# Comparing films with (11-20) faces by electron affinity, band gap and ionisation energy

Here are 11 films with (11-20) faces with their electron affinity, band gap and ionisation energy. Every value comes from an r2SCAN+rVV10 calculation run in VASP. For the geometry, an earlier relaxation with r2SCAN was used.

| crystal | crystal structure | film | electron affinity (eV) | band gap (eV) | ionisation energy (eV) |
|---|---|---|---|---|---|
| MgSiO3(11-20) | R3c | 9.7 Å | 2.47 | 4.31 | 6.78 |
| CsClO3(11-20) | R3m | 12.7 Å | 0.82 | 5.82 | 6.64 |
| Mg2SeS(11-20) | – | 8 Å, S at the surface | 2.93 | 3.68 | 6.61 |
| NaCNO(11-20) | R3m | 5.2 Å | 1.23 | 4.99 | 6.22 |
| KInS2(11-20) | R-3m | 7.9 Å | 2.55 | 2.92 | 5.47 |
| Al2CO(11-20) | P-6m2 | 6.9 Å | 2.75 | 2.66 | 5.41 |
| AlBN2(11-20) | P3m1 | 10.0 Å | 2.21 | 3.04 | 5.25 |
| AlBSbN(11-20) | P3m1 | 5.1 Å | 4.36 | 0.28 | 4.64 |
| Ca3SeS2(11-20) | P-6m2 | 6.0 Å | 2.41 | 2.15 | 4.56 |
| InBP2(11-20) | R3m | 5.4 Å | 4.09 | 0.23 | 4.32 |
| Na2PdC2(11-20) | P-3m1 | 8.9 Å | 2.97 | 0.82 | 3.78 |

No crystal in the table exceeds the electron affinity of AlBSbN(11-20), at 4.36 eV, and none falls below that of CsClO3(11-20), at 0.82 eV. A larger electron affinity mostly comes with a smaller band gap. Not every crystal fits. Mg2SeS(11-20) has an electron affinity of 2.93 eV and Ca3SeS2(11-20) one of 2.41 eV, so the electron affinity of Mg2SeS(11-20) is larger. Yet the band gap of Mg2SeS(11-20) is larger: 3.68 eV against 2.15 eV. A further case involves MgSiO3(11-20) and AlBN2(11-20): although MgSiO3(11-20) has the larger electron affinity, 2.47 eV to the 2.21 eV of AlBN2(11-20), the band gap of MgSiO3(11-20) is larger, 4.31 eV against 3.04 eV.